### Crystals that contain phosphorus: shear modulus, density, formation energy and volume per atom

For 14 crystals that contain phosphorus we computed the shear modulus, density, formation energy and volume per atom with MACE-MPA-0 in MACE, and the results are collected in the table.

| crystal | structure | shear modulus (GPa) | density (g/cm³) | formation energy (eV/atom) | volume per atom (Å³) |
|---|---|---|---|---|---|
| ZrHfCuP | P2_1/m | 81.9 | 9.077 | -0.82 | 16.66 |
| Al6As5P | P3m1 | 35.2 | 3.409 | -0.50 | 23.03 |
| In6As3P2N | P31m | 23.2 | 5.318 | -0.14 | 25.75 |
| MgCdSi2As2P2 | C2 | 26.6 | 3.678 | -0.27 | 22.84 |
| AlGa4P2N3 | R3m | 51.0 | 4.633 | -0.44 | 14.69 |
| B4SbAsP2 | Cm | 67.8 | 4.521 | 0.00 | 13.86 |
| Al2Ga2Sb2PN | P2 | 18.9 | 4.641 | -0.22 | 21.55 |
| Al4Ga3As3P4 | R3m | 40.5 | 3.611 | -0.49 | 21.87 |
| Li4ZnP2 | R-3m | 15.3 | 2.033 | -0.56 | 18.10 |
| Al5P3N2 | Imm2 | 48.7 | 2.682 | -0.77 | 15.84 |
| YSc3In2P5N | C2/m | 41.3 | 4.508 | -0.84 | 19.10 |
| Ga3InSb2P2 | Pm | 25.1 | 4.919 | -0.19 | 26.56 |
| B6As2PN3 | P31m | 88.6 | 4.119 | -0.02 | 9.67 |
| La4Zn8As3PC4 | I4mm | 31.1 | 6.067 | -0.24 | 18.92 |

The shear modulus spans the range from 15.3 GPa for Li4ZnP2 to 88.6 GPa for B6As2PN3. Most crystals with a higher shear modulus show a smaller volume per atom, but this holds as a tendency rather than a rule. The tendency does not hold for Al6As5P and Li4ZnP2. The shear modulus of Al6As5P is higher, 35.2 GPa compared with 15.3 GPa, but its volume per atom, 23.03 Å³, is larger than that of Li4ZnP2, 18.10 Å³.